**Calculated density of states near the Fermi level and work function of films with (001) faces**

The table below gives the density of states near the Fermi level and work function of 8 films with (001) faces, all calculated with PBEsol in VASP.

```
crystal      crystal structure                     film  DOS within 0.2 eV of the Fermi level (states/eV per atom)  work function (eV)
GaPd2(001)                Pnma                    7.8 Å                                                        0.3                4.61
Cd(001)                 I4/mmm                    7.2 Å                                                        0.4                4.03
MnFe2(001)                Fmmm                   17.9 Å                                                        1.2                4.99
V(001)                     bcc                    8.9 Å                                                        1.0                3.85
CrB(001)                  Cmcm                   14.5 Å                                                        0.7                4.82
Hf3C2N(001)               Immm                   14.6 Å                                                        0.4                3.87
MnAs(001)                 Pnma                   11.9 Å                                                        0.7                4.74
Ta3In(001)                   –  13 Å, In at the surface                                                        0.7                3.76
```

The density of states near the Fermi level is highest for MnFe2(001), at 1.2 states/eV per atom, and lowest for GaPd2(001), at 0.3 states/eV per atom. The density of states near the Fermi level and the work function seem to vary quite independently of each other in these crystals.